Comparison of silicon-doped crystals by distance to the site's neighbours, substitution energy and change in volume per atom

The table lists the distance to the site's neighbours, substitution energy and change in volume per atom of 7 silicon-doped crystals, calculated with PET-OMat-S in UPET 0.3.1.

| crystal | crystal structure | defect | mean distance to neighbours (Å) | substitution energy (eV) | change in volume (%) |
|---|---|---|---|---|---|
| ZnSe | wurtzite | Si-doped, cell of 36 atoms | 2.641 | 2.561 | 1.48 |
| GaAlAs2 | P-4m2 | Si-doped, cell of 32 atoms | 2.418 | 1.391 | -0.09 |
| InAs | zinc blende | Si-doped, cell of 32 atoms | 2.445 | 0.677 | -1.52 |
| Sc4Ge3 | I-43d | Si-doped, cell of 28 atoms | 2.853 | 0.290 | -0.28 |
| In2CS | R3m | Si-doped, cell of 52 atoms | 1.802 | -0.129 | -0.78 |
| Mn3AlIr4 | Im-3m | Si-doped, cell of 32 atoms | 2.570 | -1.133 | -0.11 |
| In2O3 | R-3c | Si-doped, cell of 30 atoms | 1.885 | -1.138 | -2.99 |

The lowest substitution energy, -1.138 eV, belongs to Si-doped In2O3, and the highest, 2.561 eV, to Si-doped ZnSe. Crystals with a larger change in volume per atom tend to have a higher substitution energy as well. Compared with Si-doped InAs, Si-doped Mn3AlIr4 has a larger change in volume per atom (-0.11 % against -1.52 %) but a lower substitution energy (-1.133 eV against 0.677 eV), contrary to the trend.